### Calculated maximum atomic spin moment and substitution energy for carbon-doped crystals

We calculated maximum atomic spin moment and substitution energy for 10 carbon-doped crystals. The method was PBE and the program was Quantum ESPRESSO. The results are collected in the table below.

| crystal | crystal structure | defect | max. spin moment of an atom (μB) | substitution energy (eV) |
|---|---|---|---|---|
| MnB2 | P6/mmm | C-doped, cell of 24 atoms | 2.29 | 1.848 |
| Mn2AlB2 | Cmmm | C-doped, cell of 25 atoms | 0.56 | 1.919 |
| Ge3N4 | I-43d | C-doped, cell of 28 atoms | 0.43 | 2.054 |
| Li3N | P6/mmm | C-doped, +1% biaxial strain in the (0001) plane, cell of 32 atoms | 0.40 | 3.654 |
| Si2GeN4 | Pm | C-doped, cell of 28 atoms | 0.40 | 2.898 |
| Si3N4 | P6_3/m | C-doped, cell of 42 atoms | 0.38 | 3.299 |
| Y2ScAlN4 | R-3m | C-doped, cell of 32 atoms | 0.37 | 3.393 |
| AlN | wurtzite | C-doped, cell of 36 atoms | 0.33 | 4.716 |
| Ga5InN6 | Cm | C-doped, cell of 36 atoms | 0.30 | 3.158 |
| AlBN2 | R3m | C-doped, cell of 32 atoms | 0.29 | 3.328 |

The maximum atomic spin moment and the substitution energy tend to move in opposite directions. A crystal with a larger maximum atomic spin moment usually has a lower substitution energy. Not every pair fits. Compare C-doped Li3N (maximum atomic spin moment 0.40 μB, substitution energy 3.654 eV) with C-doped Ga5InN6 (maximum atomic spin moment 0.30 μB, substitution energy 3.158 eV). The maximum atomic spin moment is larger for C-doped Li3N, and yet the substitution energy is higher. Of all the crystals here, C-doped MnB2 has the largest maximum atomic spin moment, with 2.29 μB. The smallest maximum atomic spin moment is found for C-doped AlBN2, with 0.29 μB. The 3 crystals that contain boron have a mean maximum atomic spin moment of 1.05 μB. For the rest, the mean is 0.37 μB. The defects are neutral. Their energies are for atoms exchanged with the pure elements.